Calculated outward shift of the neighbours, defect formation energy and maximum shift of a host atom of germanium vacancies in crystals that contain germanium

The following 12 germanium vacancies in crystals that contain germanium are shown with outward shift of the neighbours, defect formation energy and maximum shift of a host atom. The calculations used PBEsol and were run in the unnamed code.

```
crystal,crystal structure,defect,mean outward shift of neighbours (Å),defect formation energy (eV),max. shift of a host atom (Å)
Ti2Pt2SiGe,R3m,"Ge vacancy, cell of 23 atoms",0.030,4.007,0.1
IrGeP,Pmn2_1,"Ge vacancy, cell of 23 atoms",0.027,2.896,0.3
FeGe,P2_13,"Ge vacancy, cell of 31 atoms",-0.048,1.687,0.2
WGe2,I4/mmm,"Ge vacancy, cell of 47 atoms",-0.070,1.175,0.4
Si3Ge11,Cm,"Ge vacancy (site 1 of 11), cell of 41 atoms",-0.379,2.973,0.4
Si11Ge3,Cm,"Ge vacancy (site 2 of 3), cell of 55 atoms",-0.394,3.229,0.5
SiGe9,R3m,"Ge vacancy (site 5 of 9), cell of 39 atoms",-0.402,2.079,0.7
Ge,P6_3/mmc,"Ge vacancy, cell of 47 atoms",-0.430,2.183,0.5
Si5Ge7,C2,"Ge vacancy (next to 2 Ge and 2 Si), cell of 35 atoms",-0.431,3.007,0.7
Ge15Sn,P3m1,"Ge vacancy (site 6 of 15), cell of 47 atoms",-0.432,2.301,0.5
SiGe4,I-4m2,"Ge vacancy (site 2 of 5), cell of 49 atoms",-0.445,2.912,0.6
Ge11Sn5,Pmm2,"Ge vacancy (site 4 of 7), cell of 31 atoms",-0.478,1.471,0.7
```

The defect formation energy ranges from 1.175 eV for the Ge vacancy in WGe2 to 4.007 eV for the Ge vacancy in Ti2Pt2SiGe. In this table, the outward shift of the neighbours does not clearly track the defect formation energy. Crystals that contain silicon, 6 of them, have a mean defect formation energy of 3.034 eV. The remaining ones have a mean of 1.952 eV.

The defects are neutral. Their energies are for atoms exchanged with the pure elements.